For 6 crystals that contain germanium, the minimum optical phonon frequency and volume per atom given below were calculated with rigid-ion Morse in LAMMPS.

| crystal | min. optical phonon at Γ (cm⁻¹) | volume per atom (Å³) |
|---|---|---|
| BaSrGe2O6 (P4/mmm) | 134 | 11.617 |
| Zr3GeO8 (Immm) | 132 | 11.968 |
| Ba2GeO4 (I4/mmm) | 102 | 14.633 |
| ZnGe3O7 (C2) | 27 | 11.264 |
| Zr3GeO8 (P-43m) | −62 | 10.953 |
| ZrSi2GeO8 (P2/m) | −154 | 9.672 |

Ordered by minimum optical phonon frequency, the crystals fall roughly into the same order of volume per atom. The trend does not hold for BaSrGe2O6 relative to Ba2GeO4. The minimum optical phonon frequency is higher for BaSrGe2O6 (134 cm⁻¹) than for Ba2GeO4 (102 cm⁻¹), while the volume per atom is smaller for BaSrGe2O6 (11.617 Å³) than for Ba2GeO4 (14.633 Å³).

The smallest volume per atom, 9.672 Å³, belongs to ZrSi2GeO8, and the largest, 14.633 Å³, to Ba2GeO4. Crystals that contain zirconium, 3 in number, average 10.864 Å³ in volume per atom, while the remainder average 12.505 Å³.

Where the table reports a negative phonon frequency, the mode is in fact imaginary, and the structure cannot be stable in this arrangement.